The elastic constant C33 and Debye temperature of crystals of space group P3m1, as calculated

Listed below are 8 crystals of space group P3m1 with their elastic constant C33 and Debye temperature. All values were calculated with PET-OMAD-S in UPET 0.3.1.

| crystal | C33 (GPa) | elastic Debye temperature (K) |
|---|---|---|
| Al3SbP2 | 138.75 | 375 |
| Al2BP3 | 223.50 | 580 |
| Al6Cu3Ir | 266.93 | 439 |
| Al3BAs2P2 | 191.16 | 454 |
| Zn2CdTe3 | 83.44 | 197 |
| Si3Ge3SnC | 189.77 | 408 |
| MgCd2Se3 | 74.37 | 185 |
| CdHgS2 | 92.84 | 177 |

Of all crystals listed, Al2BP3 has the highest Debye temperature, at 580 K, and CdHgS2 the lowest, at 177 K. Where the elastic constant C33 is higher, the Debye temperature is mostly higher too. This does not hold for Al6Cu3Ir and Al2BP3. The elastic constant C33 of Al6Cu3Ir is higher (266.93 GPa against 223.50 GPa), but its Debye temperature is lower, at 439 K against 580 K. For the 3 crystals that contain cadmium, the mean Debye temperature is 186 K. For the remaining ones, it is 451 K.